We calculated formation energy, mean nearest-neighbour distance and density for 15 crystals of space group I4/mcm. The method was PET-MAD-S 1.6 and the program was UPET. The results are collected in the table below. The mean atomic mass is not a calculated result. It follows directly from the formula of each crystal.

| crystal | mean atomic mass (u) | formation energy (eV/atom) | mean nearest-neighbour distance (Å) | density (g/cm³) |
|---|---|---|---|---|
| RhPb2 | 172.4 | -0.11 | 2.9124 | 12.82 |
| RuSn2 | 112.8 | -0.09 | 2.7851 | 9.60 |
| RuGe2 | 82.1 | -0.09 | 2.5411 | 8.83 |
| Al2Pt | 83.0 | -0.76 | 2.6249 | 8.53 |
| In2Ag | 112.5 | -0.04 | 2.9249 | 8.30 |
| Zr2Rh | 95.1 | -0.60 | 2.8093 | 7.93 |
| InTlTe2 | 143.6 | -0.51 | 3.0387 | 7.00 |
| Zr2Ga | 84.1 | -0.56 | 2.8199 | 6.78 |
| NaAuF4 | 49.3 | -1.92 | 2.0219 | 5.97 |
| GaTe | 98.7 | -0.26 | 2.8289 | 5.66 |
| Al5Rh | 39.6 | -0.48 | 2.5555 | 4.02 |
| AlTlCl4 | 62.2 | -1.51 | 2.5103 | 3.99 |
| CsHF2 | 43.0 | -2.42 | 1.6237 | 3.94 |
| RbN3 | 31.9 | 1.15 | 1.7328 | 1.65 |
| NaN3 | 16.3 | 1.20 | 1.6991 | 1.33 |

Sorting the rows by mean nearest-neighbour distance reveals a pattern. Crystals whose mean nearest-neighbour distance is larger tend to have a mean atomic mass that is higher, though not in every case. The tendency does not hold everywhere. Take Zr2Ga and RuSn2. The mean nearest-neighbour distance of Zr2Ga is 2.8199 Å and that of RuSn2 is 2.7851 Å, so Zr2Ga has the larger mean nearest-neighbour distance. Even so, the mean atomic mass of Zr2Ga is lower than that of RuSn2, 84.1 u compared with 112.8 u. The mean nearest-neighbour distance is largest for InTlTe2 (3.0387 Å) and smallest for CsHF2 (1.6237 Å).